**Static permittivity, lattice parameter c and density of crystals of space group Cmcm that contain oxygen**

I ran PBE calculations in VASP for 8 crystals of space group Cmcm that contain oxygen. The table gives the resulting static permittivity, lattice parameter c and density for each of them.

```
crystal	static relative permittivity	c (Å)	density (g/cm³)
SrSnO3	13.3	7.793	6.138
Al2O3	82.6	7.041	4.017
NaMgVO4	13.5	6.828	3.130
Li4GeS2O2	41.3	6.417	2.535
LiMgVO4	9.5	6.283	3.139
Li4GeO4	7.4	6.111	3.074
Li4SiO4	7.2	5.932	2.397
LiTaO3	9.1	5.680	5.432
```

I see a tendency for static permittivity and lattice parameter c to go up together, with some exceptions. There are exceptions, such as Li4GeS2O2 and SrSnO3: Li4GeS2O2 has the higher static permittivity (41.3 against 13.3), yet its lattice parameter c is smaller (6.417 Å against 7.793 Å). No crystal in the table has a static permittivity above that of Al2O3 (82.6) or below that of Li4SiO4 (7.2).